### Table of volume per atom and lattice parameter b for crystals of space group Pm that contain carbon

Listed here are 17 crystals of space group Pm that contain carbon, each with its volume per atom and lattice parameter b as calculated in the unnamed code at the r2SCAN level.

\begin{tabular}{lrr}
\hline
crystal & volume per atom (Å³) & b (Å) \\
\hline
Si5Ge5SnC & 20.352 & 3.8343 \\
Si6SnC & 18.940 & 3.7587 \\
Si4Ge3Sn4C5 & 16.983 & 3.5325 \\
Si4Ge3Sn2Pb2C5 & 17.671 & 3.5081 \\
Si4Ge3Pb4C5 & 18.352 & 3.4975 \\
ZrHf3Si2C2 & 14.258 & 3.4025 \\
ZrHfCN & 12.312 & 3.2677 \\
Si6GeSn2PbC6 & 15.715 & 3.2226 \\
Si3GeSnC3 & 14.309 & 3.2139 \\
Hf2Ta3NbC6 & 11.546 & 3.1975 \\
TaNb7C2N2 & 13.859 & 3.1223 \\
Ta4Nb3MoC6 & 12.205 & 3.1198 \\
Ta5Nb3C2N2 & 13.696 & 3.1068 \\
TaWCN & 10.686 & 2.9252 \\
TiTaNbCN2 & 11.309 & 2.8899 \\
Ta2WCN2 & 11.299 & 2.8866 \\
Si3Sn2C3 & 17.004 & 2.7002 \\
\hline
\end{tabular}

The largest lattice parameter b in the table belongs to Si5Ge5SnC (3.8343 Å), and the smallest to Si3Sn2C3 (2.7002 Å). On the whole, the lattice parameter b follows the volume per atom: where the volume per atom is larger, the lattice parameter b tends to be larger too.

Si3Sn2C3 and ZrHfCN break the pattern: Si3Sn2C3 has the larger volume per atom of the two (17.004 Å³ versus 12.312 Å³), and still its lattice parameter b (2.7002 Å) is smaller than that of ZrHfCN (3.2677 Å). Si4Ge3Sn4C5 and Si3Sn2C3 have nearly the same volume per atom, 16.983 Å³ and 17.004 Å³, yet their lattice parameter b differs clearly, at 3.5325 Å and 2.7002 Å.